# Computed values of volume per atom, formation energy and density for crystals of space group Fmm2 that contain germanium

In the table I have put together the volume per atom, formation energy and density of 12 crystals of space group Fmm2 that contain germanium. I calculated every value myself in UPET 0.3.1 at the PET-MAD-S 1.6 level.

| crystal | volume per atom (Å³) | formation energy (eV/atom) | density (g/cm³) |
|---|---|---|---|
| Cu12SiGeSn2 | 13.0 | 0.0143 | 8.77 |
| W5Si7Ge3 | 13.8 | -0.1575 | 10.66 |
| PdW3Si3Ge2 | 14.3 | 0.0631 | 11.46 |
| W10Si5Ge | 14.4 | -0.1000 | 14.81 |
| TaNbW6Si6Ge2 | 15.0 | 0.1017 | 11.68 |
| CdRh2Ge3 | 16.6 | -0.1924 | 8.96 |
| InRh2Ge3 | 16.7 | -0.2630 | 8.94 |
| Mg2Ge2SeC2S | 17.4 | -0.0860 | 3.92 |
| Si3Ge | 21.9 | 0.1230 | 2.97 |
| SiGe2Sn | 26.4 | 0.1744 | 4.59 |
| Ba4Mg2In2Si3Ge | 30.8 | -0.4886 | 4.43 |
| Ba4Mg2In2SiGe3 | 31.1 | -0.5609 | 4.78 |

As far as I can see, the density tends to be lower where the volume per atom is larger, with some exceptions. I noticed at least one case that does not fit. With 15.0 Å³, the volume per atom of TaNbW6Si6Ge2 is larger than the 13.0 Å³ of Cu12SiGeSn2, but the density of TaNbW6Si6Ge2 is higher, at 11.68 g/cm³ against 8.77 g/cm³. At first it seemed odd to me that TaNbW6Si6Ge2 is denser than Cu12SiGeSn2 while having the larger volume per atom. The explanation is that the atoms in TaNbW6Si6Ge2 weigh 106 u on average, against 69 u for Cu12SiGeSn2, and density is mean atomic mass divided by volume per atom. Ba4Mg2In2SiGe3 is another exception: its volume per atom is larger than that of Mg2Ge2SeC2S (31.1 Å³ against 17.4 Å³), but its density is higher (4.78 g/cm³ against 3.92 g/cm³). Although Ba4Mg2In2SiGe3 has the larger volume per atom, it is denser than Mg2Ge2SeC2S because its atoms are heavier on average, 89 u against 41 u. Since density is the mean atomic mass over the volume per atom, this fully explains the difference. I found the largest volume per atom for Ba4Mg2In2SiGe3, at 31.1 Å³, while the smallest belongs to Cu12SiGeSn2, at 13.0 Å³. For the 3 crystals that contain magnesium, I got a mean volume per atom of 26.4 Å³, compared with 16.9 Å³ for all other crystals in the table.